Using CP2K with LDA, the volume per atom, minimum direct gap, density and formation energy were calculated for 10 crystals of two elements, and the results are gathered in the table.

| crystal | structure | volume per atom (Å³) | minimum direct gap (eV) | density (g/cm³) | formation energy (eV/atom) |
|---|---|---|---|---|---|
| MoSe2 | P6_3/mmc | 19.682 | 1.511 | 7.14 | −0.681 |
| Ge3N4 | I-43d | 10.881 | 2.426 | 5.97 | −0.421 |
| Sb2S3 | C2/m | 22.870 | 0.419 | 4.93 | −0.289 |
| Si5Ge11 | P3m1 | 21.015 | 0.255 | 4.64 | 0.030 |
| ZnS | zinc blende | 18.705 | 2.062 | 4.33 | −0.946 |
| InF3 | ReO3 type | 17.403 | 4.224 | 4.10 | −2.575 |
| GeO2 | P6_222 | 15.614 | 3.599 | 3.71 | −1.804 |
| Si5Sn | Imm2 | 21.438 | 0.572 | 3.35 | 0.066 |
| MgS | NiAs type | 17.349 | 3.327 | 2.70 | −1.491 |
| Si11Ge | P3m1 | 19.731 | 1.423 | 2.68 | 0.004 |

- Broadly, crystals with a larger minimum direct gap tend to have a smaller volume per atom.
- InF3 does not fit this tendency: its minimum direct gap is larger than that of Ge3N4 (4.224 eV against 2.426 eV), yet its volume per atom is larger (17.403 Å³ against 10.881 Å³).
- The volume per atom spans from 10.881 Å³ for Ge3N4 up to 22.870 Å³ for Sb2S3.
- The 3 crystals that contain silicon have a mean volume per atom of 20.728 Å³, compared with 17.501 Å³ for the rest.